This page collects the volume per atom, bulk modulus and band gap of 14 crystals of space group Fm-3m, as calculated with PBE in Quantum ESPRESSO. No calculation is needed for the mean atomic mass, which is fixed by the chemical formula. As is usual with PBE, the calculated band gaps are likely to be smaller than the measured values. Some of these crystals exist only on paper, and calculations like these do not show which of them can be made.

```
crystal,mean atomic mass (u),volume per atom (Å³),bulk modulus (GPa),band gap (eV)
Rb2WI6,124.02,42.580,9.1,0.000
K2ReBr6,82.65,33.531,10.9,1.050
K2ReCl6,53.01,28.292,12.2,1.050
Cs2GeF6,50.27,21.625,14.2,6.008
K2InAgCl6,51.36,28.895,26.8,0.943
Li3As,23.94,14.439,37.8,1.158
RbKCa2F6,31.87,18.133,47.8,6.279
Ca6SnPbO2,59.84,22.907,52.9,0.000
Rb2CaMgF6,34.93,16.005,55.3,6.767
MnFePd6,93.66,14.892,163.3,0.000
HfTiPb2O6,73.68,13.403,168.0,2.479
Na2NbSbO6,35.66,12.450,168.5,2.523
TaNb3,114.92,18.204,177.4,0.000
InW3,166.58,17.154,232.4,0.000
```

There is a general tendency here: where the mean atomic mass is higher, the band gap is usually smaller. One exception is Cs2GeF6 against Li3As: Cs2GeF6 has the higher mean atomic mass (50.27 u against 23.94 u), yet its band gap is larger, at 6.008 eV compared with 1.158 eV. Averaged over the 3 entries that contain fluorine, the band gap comes to 6.351 eV, against 0.837 eV for the remaining crystals.